Calculated bulk modulus and maximum zone-centre phonon frequency without LO shift of crystals of four elements

The table below lists the bulk modulus and maximum zone-centre phonon frequency without LO shift of 6 crystals of four elements. All values were calculated with SevenNet-0 in SevenNet 0.13.0.

```json
[
  {"crystal": "SrZrS2F2", "structure": "P4mm", "bulk modulus (GPa)": 100, "max. phonon at Γ, no LO shift (cm⁻¹)": 407.7},
  {"crystal": "TiTaCr2C2", "structure": "P4mm", "bulk modulus (GPa)": 270, "max. phonon at Γ, no LO shift (cm⁻¹)": 738.1},
  {"crystal": "Na2ZnSnO4", "structure": "C2/m", "bulk modulus (GPa)": 103, "max. phonon at Γ, no LO shift (cm⁻¹)": 525.3},
  {"crystal": "La2ScAlO6", "structure": "C2/m", "bulk modulus (GPa)": 158, "max. phonon at Γ, no LO shift (cm⁻¹)": 685.6},
  {"crystal": "Ge4Te2SeS", "structure": "C2/m", "bulk modulus (GPa)": 60, "max. phonon at Γ, no LO shift (cm⁻¹)": 163.4},
  {"crystal": "AlInB2N4", "structure": "P3m1", "bulk modulus (GPa)": 178, "max. phonon at Γ, no LO shift (cm⁻¹)": 1203.2}
]
```

It can be seen that bulk modulus and maximum zone-centre phonon frequency without LO shift mostly rise together: the crystals with a higher bulk modulus usually have a higher maximum zone-centre phonon frequency without LO shift. An exception to this tendency is formed by TiTaCr2C2 and AlInB2N4. The bulk modulus of TiTaCr2C2 is higher (270 GPa against 178 GPa), yet its maximum zone-centre phonon frequency without LO shift (738.1 cm⁻¹) is lower than that of AlInB2N4 (1203.2 cm⁻¹). The lowest bulk modulus in this set, 60 GPa, belongs to Ge4Te2SeS, and the highest bulk modulus, 270 GPa, belongs to TiTaCr2C2.

It should be kept in mind that such calculations cannot tell whether every crystal listed here can actually be made. Some are known only from calculations.